For each of 6 crystals with the Heusler structure, the table gives density, minimum direct gap and lattice parameter a. These are HSE06 results obtained with VASP.

<table>
<tr><th>crystal</th><th>density (g/cm³)</th><th>minimum direct gap (eV)</th><th>a (Å)</th></tr>
<tr><td>CsNa2P</td><td>3.2</td><td>1.6</td><td>7.57</td></tr>
<tr><td>CsNa2Bi</td><td>4.7</td><td>0.6</td><td>8.18</td></tr>
<tr><td>CsNa2Sb</td><td>3.8</td><td>1.3</td><td>8.07</td></tr>
<tr><td>Sr2AuAs</td><td>6.7</td><td>1.1</td><td>7.64</td></tr>
<tr><td>Ba2AuAs</td><td>7.1</td><td>1.3</td><td>7.99</td></tr>
<tr><td>Ca2AuAs</td><td>6.1</td><td>0.3</td><td>7.27</td></tr>
</table>

Lattice parameter a and minimum direct gap show no clear relation in this table. Crystals that contain sodium (3 of them) average 7.94 Å in lattice parameter a. The remaining crystals average 7.63 Å. The series Ca2AuAs 7.27 Å, Sr2AuAs 7.64 Å, Ba2AuAs 7.99 Å replaces one element by the next below it in its group. The lattice parameter a rises at each step. The largest lattice parameter a belongs to CsNa2Bi, at 8.18 Å. The smallest belongs to Ca2AuAs, at 7.27 Å.